This table collects calculated ionisation energy, band gap and electron affinity for 11 films that contain rubidium, obtained with PBE in CP2K. The crystal structures had been relaxed beforehand with a different method, PBEsol.

```
crystal            crystal structure    film  ionisation energy (eV)  band gap (eV)  electron affinity (eV)
RbMo3Te3(0001)                P6_3/m   4.6 Å                     4.5           0.19                     4.3
CsRbPt3S4(110)                  Fmm2   5.5 Å                     3.3           0.27                     3.1
RbNaLi2O2(100)                Pmn2_1   6.9 Å                     2.9           1.48                     1.4
RbTlO(100)                    P4/nmm   7.6 Å                     3.5           0.76                     2.8
RbYCdAs2(010)                 Cmc2_1  15.0 Å                     3.4           0.36                     3.1
Rb4HCl3(110)                  P4/mmm  12.9 Å                     4.0           3.11                     0.8
Cs3RbI2Br2(10-10)               R-3m   4.5 Å                     2.9           0.46                     2.5
RbK5Cl6(010)                    C2/m  20.0 Å                     5.8           4.40                     1.4
CsRbCl2(10-10)                 P-3m1   4.0 Å                     6.0           4.45                     1.5
RbCl(001)                  rock salt  13.1 Å                     6.0           4.82                     1.1
CsRbTiF6(11-20)                 P3m1   9.1 Å                     7.9           4.43                     3.4
```

Crystals with a higher ionisation energy tend to have a larger band gap. An exception appears when RbMo3Te3(0001) is compared with RbNaLi2O2(100). With an ionisation energy of 4.5 eV against 2.9 eV, RbMo3Te3(0001) has the higher ionisation energy, while its band gap (0.19 eV) is smaller than that of RbNaLi2O2(100) (1.48 eV).